For 10 point defects in crystals that contain tungsten, the change in volume per atom and distance to the site's neighbours were calculated with r2SCAN in the unnamed plane-wave code. The results are listed in the table below.

```
crystal,crystal structure,defect,change in volume (%),mean distance to neighbours (Å)
Al10WMo,P312,"Si-doped, cell of 48 atoms",-0.4,2.762
W3Mo2,Fmmm,4.76% Nb,0.3,2.756
WB2,P6_3/mmc,"Ta-doped, cell of 48 atoms",0.3,2.357
TiW2MoO8,Cm,4.17% N,0.7,1.933
Ti3Al8W,Amm2,"Zr-doped, cell of 36 atoms",1.2,2.862
AlWO4,C2/m,25% Co,1.9,2.004
WSi4C5,R3m,"Sn-doped, cell of 40 atoms",2.2,2.093
WSi2,P6_222,"Sn-doped, cell of 27 atoms",2.6,2.710
WN,WC type,"Cl-doped, cell of 36 atoms",2.7,2.377
W2MoN3,R32,"Cl-doped, cell of 24 atoms",4.8,2.436
```

Here the distance to the site's neighbours and the change in volume per atom do not vary together in any recognizable way. The distance to the site's neighbours is largest for Zr-doped Ti3Al8W (2.862 Å) and smallest for TiW2MoO8 with 4.17% N (1.933 Å). With distances to the site's neighbours of 2.357 Å and 2.377 Å, Ta-doped WB2 and Cl-doped WN are almost equal in distance to the site's neighbours. Their changes in volume per atom, 0.3 % and 2.7 %, are not.